### Single layers compared by work function, mean nearest-neighbour distance and density of states near the Fermi level

The table below lists the work function, mean nearest-neighbour distance and density of states near the Fermi level of 11 single layers, all calculated with PBEsol in GPAW 26.7.0.

| crystal | work function (eV) | mean nearest-neighbour distance (Å) | DOS within 0.2 eV of the Fermi level (states/eV per atom) |
|---|---|---|---|
| VBrO | 4.978 | 2.138 | 0.8 |
| NbVSe2S2 | 5.189 | 2.420 | 0.6 |
| Ta2GeO2 | 5.177 | 2.065 | 0.6 |
| SbI2 | 4.618 | 3.273 | 0.4 |
| HfPbPBr | 4.089 | 2.637 | 0.4 |
| TaCrSe4 | 5.059 | 2.496 | 0.4 |
| ReWSe4 | 4.315 | 2.506 | 0.4 |
| HfTaSe4 | 4.865 | 2.603 | 0.4 |
| Ta2SiTe2 | 4.499 | 2.629 | 0.3 |
| Zn2TeSe | 4.679 | 2.589 | 0.3 |
| Nb2SnS6 | 5.561 | 2.492 | 0.2 |

The work function ranges from 4.089 eV for HfPbPBr up to 5.561 eV for Nb2SnS6. The mean nearest-neighbour distance and the work function tend to move in opposite directions: a larger mean nearest-neighbour distance mostly goes with a smaller work function.

The trend does not hold for SbI2 and ReWSe4. Although the mean nearest-neighbour distance of SbI2 is larger (3.273 Å against 2.506 Å), its work function of 4.618 eV is larger than the 4.315 eV of ReWSe4. Compare ReWSe4 and Nb2SnS6: their mean nearest-neighbour distances are almost equal, at 2.506 Å and 2.492 Å, whereas their work functions differ markedly, at 4.315 eV and 5.561 eV.